**Volume per atom and minimum direct gap for a set of crystals of three elements**

This table gives calculated values of the volume per atom and minimum direct gap for 10 crystals of three elements. All values come from r2SCAN calculations run in VASP.

```
crystal            volume per atom (Å³)  minimum direct gap (eV)
AlInAs2 (P-4m2)                    25.5                    1.197
RbAgO (I4/mmm)                     24.4                    1.842
Al3InAs4 (Pm)                      24.1                    1.717
AlGa5As6 (Cm)                      22.8                    1.068
Ba3Zr2O7 (I4/mmm)                  16.1                    3.819
ZrAl2Ru (F-43m)                    15.9                    0.450
NaInO2 (P6_3/mmc)                  15.3                    1.365
AlIn4N5 (R3m)                      14.6                    0.312
BaSiF6 (P2/m)                      13.7                    3.021
MgZnO2 (Pna2_1)                    11.8                    2.714
```

Of all crystals in the table, Ba3Zr2O7 has the largest minimum direct gap (3.819 eV), and AlIn4N5 has the smallest minimum direct gap (0.312 eV). If you sort the crystals by minimum direct gap, the volume per atom column shows no clear pattern. Among the crystals in the table, 5 contain aluminium. Their mean minimum direct gap is 0.949 eV, compared with 2.552 eV for all others.